# Density and formation energy of crystals of space group P-62m

The table lists density and formation energy for 16 crystals of space group P-62m, calculated at the PBE level with VASP.

```
crystal     density (g/cm³)  formation energy (eV/atom)
ZrCoP                  7.13                      −1.080
Rb5NaSe3               2.97                      −0.924
LaZnNi                 7.23                      −0.394
Li6Si2B                1.52                       0.046
Na2ReSe4               5.60                      −0.404
CuRhP                  8.44                      −0.227
LaNiAg                 7.96                      −0.294
CaMgCuS3               2.95                      −1.041
Mg6Te3SeS2             4.08                      −1.009
LuInPt                12.61                      −0.949
SiGe5                  4.68                       0.024
PbBPF10                3.93                      −2.649
Co2NiAuAs2            10.40                       0.153
LiS                    1.91                      −0.916
NbN                    7.69                      −1.187
TiRuC                  8.01                      −0.304
```

Across the table, the density gives little indication of the formation energy.